## Table of degree of spin polarisation near the Fermi level, Fermi velocity and maximum atomic spin moment for crystals of three elements

Consider 9 crystals of three elements. For each of them, degree of spin polarisation near the Fermi level, Fermi velocity and maximum atomic spin moment were calculated with PBE, using SIESTA 5.4.2, and the results are collected in the table. Before these calculations, all structures were relaxed with a different method, PBEsol.

```json
[
  {"crystal": "CoNi2Pd", "structure": "Pmm2", "degree of spin polarisation (%)": 79.0, "mean Fermi velocity (×10⁵ m/s)": 2.168, "max. spin moment of an atom (μB)": 1.80},
  {"crystal": "Ni2SeO", "structure": "P4/mmm", "degree of spin polarisation (%)": 20.4, "mean Fermi velocity (×10⁵ m/s)": 4.408, "max. spin moment of an atom (μB)": 0.90},
  {"crystal": "Fe2CoNi", "structure": "I-4m2", "degree of spin polarisation (%)": 54.2, "mean Fermi velocity (×10⁵ m/s)": 3.035, "max. spin moment of an atom (μB)": 2.63},
  {"crystal": "TaVS2", "structure": "R-3m", "degree of spin polarisation (%)": 2.3, "mean Fermi velocity (×10⁵ m/s)": 3.304, "max. spin moment of an atom (μB)": 0.48},
  {"crystal": "CoNiCu", "structure": "I4mm", "degree of spin polarisation (%)": 63.4, "mean Fermi velocity (×10⁵ m/s)": 3.337, "max. spin moment of an atom (μB)": 1.66},
  {"crystal": "FeNi2Pt", "structure": "P2/m", "degree of spin polarisation (%)": 66.4, "mean Fermi velocity (×10⁵ m/s)": 2.892, "max. spin moment of an atom (μB)": 2.81},
  {"crystal": "Fe2CoNi", "structure": "I4/mmm", "degree of spin polarisation (%)": 56.6, "mean Fermi velocity (×10⁵ m/s)": 3.051, "max. spin moment of an atom (μB)": 2.56},
  {"crystal": "ScVAs2", "structure": "R-3m", "degree of spin polarisation (%)": 78.8, "mean Fermi velocity (×10⁵ m/s)": 2.051, "max. spin moment of an atom (μB)": 1.84},
  {"crystal": "CoRhRu", "structure": "I4mm", "degree of spin polarisation (%)": 4.5, "mean Fermi velocity (×10⁵ m/s)": 3.757, "max. spin moment of an atom (μB)": 0.91}
]
```

- At the top of the range stands Ni2SeO, with a Fermi velocity of 4.408 ×10⁵ m/s. At the bottom stands ScVAs2, with 2.051 ×10⁵ m/s.
- Degree of spin polarisation near the Fermi level and Fermi velocity tend to move in opposite directions here, a higher degree of spin polarisation near the Fermi level mostly coming with a lower Fermi velocity.
- Ni2SeO runs against this trend. Its degree of spin polarisation near the Fermi level is higher than that of TaVS2 (20.4 % against 2.3 %), yet its Fermi velocity is higher (4.408 ×10⁵ m/s against 3.304 ×10⁵ m/s).